Using UPET 0.3.1 and PET-OMat-S+D3(BJ), the lattice parameter a and lattice thermal conductivity at 300 K were calculated for 12 crystals of space group I-42d. The results are tabulated below.

```
crystal  a (Å)  lattice thermal conductivity at 300 K (W/(m K))
Cd2TeSe  6.327                                                4
ZnSnSb2  6.285                                                9
CdPbAs2  6.194                                                4
CdSnAs2  6.150                                                6
CdSiAs2  5.913                                                6
Zn2TeSe  5.877                                               10
ZnSnAs2  5.850                                               14
ZnSnP2   5.626                                               39
NaPN2    4.954                                               16
ZnSnN2   4.767                                               46
LiPN2    4.507                                               47
CuPN2    4.459                                               13
```

Splitting the table by whether the crystals contain cadmium gives mean lattice thermal conductivities at 300 K of 5 W/(m K) for those 4 and 24 W/(m K) for the rest. There is a general tendency for the lattice parameter a to decrease as the lattice thermal conductivity at 300 K increases, with some departures from it. One departure concerns ZnSnP2 and CuPN2. The lattice thermal conductivity at 300 K is 39 W/(m K) for ZnSnP2 and 13 W/(m K) for CuPN2, while the lattice parameter a is 5.626 Å and 4.459 Å respectively, so the lattice parameter a of ZnSnP2 is larger despite the higher lattice thermal conductivity at 300 K.